## Maximum atomic spin moment and maximum gap near the Fermi level of point defects in crystals that contain phosphorus

Below are the maximum atomic spin moment and maximum gap near the Fermi level for 18 point defects in crystals that contain phosphorus. All values were calculated with r2SCAN using VASP 6.6.1.

```
crystal     crystal structure                                            defect  max. spin moment of an atom (μB)  max. gap near the Fermi level (eV)
BPO4                      I-4                       B vacancy, cell of 47 atoms                               0.5                               6.439
Sr3P2O8                  R-3m        Sr vacancy (6-fold site), cell of 51 atoms                               0.1                               6.355
AlPO4                  C222_1                        Zn-doped, cell of 24 atoms                               0.1                               5.837
Li2PNO2                Cmc2_1                                             25% C                               0.4                               4.153
KPTeH2O3                   Cm                        Si-doped, cell of 32 atoms                               0.2                               3.364
LiZnPS4                   I-4                        Sn-doped, cell of 35 atoms                               0.1                               3.127
LaYP2O8                 I-4m2         P vacancy (site 1 of 2), cell of 35 atoms                               0.4                               2.825
K4CdP2                   R-3m        K vacancy (10-fold site), cell of 27 atoms                               0.1                               1.095
Al3As2P                  Imm2                        Ti-doped, cell of 30 atoms                               0.8                               0.859
Cd2Si2As3P                 C2                        Ge-doped, cell of 32 atoms                               0.2                               0.812
ZnGeP2                  I-42d                       P vacancy, cell of 31 atoms                               0.1                               0.750
NaPSe2                   C2/m  P-on-Se antisite (4-fold site), cell of 32 atoms                               0.2                               0.530
Al5B2P7                  Imm2         P vacancy (next to 2 B), cell of 27 atoms                               0.2                               0.521
GaP                  wurtzite                                          4.17% Se                               0.2                               0.487
GaInP2                     Cm                        Fe-doped, cell of 32 atoms                               3.6                               0.484
Al4SbAs2P                 I-4        As vacancy (site 2 of 2), cell of 31 atoms                               0.0                               0.432
Sr3P4                    Fdd2                        Si-doped, cell of 28 atoms                               0.1                               0.366
In2AsP                   P3m1                        Fe-doped, cell of 36 atoms                               3.6                               0.215
```

Sorting by maximum atomic spin moment does not bring the maximum gap near the Fermi level into any recognisable order for this set.